Band gap and formation energy in a set of crystals that contain strontium

The table lists the band gap and formation energy of 14 crystals that contain strontium, calculated with r2SCAN in VASP. The mean atomic mass in the table is not a calculated result but follows directly from the formula.

| crystal | structure | mean atomic mass (u) | band gap (eV) | formation energy (eV/atom) |
|---|---|---|---|---|
| RbKSr6 | P-6m2 | 81.29 | 0.0 | 0.123 |
| SrCa5Li3Pt3 | Cm | 74.51 | 0.0 | -0.535 |
| Sr3Hf2NbO9 | P4/mmm | 57.12 | 0.0 | -3.509 |
| Sr3Ca3V4O14 | Cmmm | 33.79 | 0.0 | -3.056 |
| Sr5Pb3 | I4/mmm | 132.46 | 0.0 | -0.451 |
| Sr2Au3PdGe4 | C222 | 116.31 | 0.0 | -0.577 |
| SrCaNb2O6 | P4/mmm | 40.95 | 0.0 | -3.084 |
| SrLaPd4Ge4 | Pmmn | 94.27 | 0.0 | -0.811 |
| Sr7Mg | P-6m2 | 79.71 | 0.0 | 0.054 |
| SrSn3Te4 | Pm-3m | 119.27 | 0.4 | -0.680 |
| SrZrN2 | R-3m | 51.71 | 0.6 | -1.605 |
| SrSn2PbO6 | Fm-3m | 62.82 | 2.2 | -2.032 |
| BaSrScBiO6 | R3 | 57.49 | 2.5 | -2.697 |
| SrO | rock salt | 51.81 | 3.8 | -3.013 |

The formation energy and the mean atomic mass tend to rise together: a higher formation energy usually goes with a higher mean atomic mass. Sr7Mg and SrSn3Te4 break the pattern. The formation energy is 0.054 eV/atom for Sr7Mg and -0.680 eV/atom for SrSn3Te4, yet the mean atomic mass of Sr7Mg, 79.71 u, is lower than the 119.27 u of SrSn3Te4. Among these crystals, the formation energy is highest for RbKSr6 (0.123 eV/atom) and lowest for Sr3Hf2NbO9 (-3.509 eV/atom). For the 6 crystals that contain oxygen, the mean formation energy comes to -2.898 eV/atom. The remaining crystals have a mean of -0.560 eV/atom.